# Calculated shear modulus and lattice parameter a for crystals with the bcc structure

The table lists shear modulus and lattice parameter a for 9 crystals with the bcc structure. All values were calculated with r2SCAN in GPAW 26.7.0.

| crystal | shear modulus (GPa) | a (Å) |
|---|---|---|
| K | 1.37 | 5.30 |
| Ba | 6.09 | 5.08 |
| Tl | 5.41 | 3.90 |
| Sb | 26.83 | 3.77 |
| Li | 4.27 | 3.48 |
| Ti | 12.24 | 3.26 |
| W | 159.20 | 3.17 |
| Mo | 125.12 | 3.15 |
| Fe | 68.89 | 2.87 |

Shear modulus ranges from 1.37 GPa for K to 159.20 GPa for W. A larger lattice parameter a mostly goes with a lower shear modulus in this table. Ba goes against this: its lattice parameter a is larger than that of Li (5.08 Å against 3.48 Å), yet its shear modulus is higher (6.09 GPa against 4.27 GPa).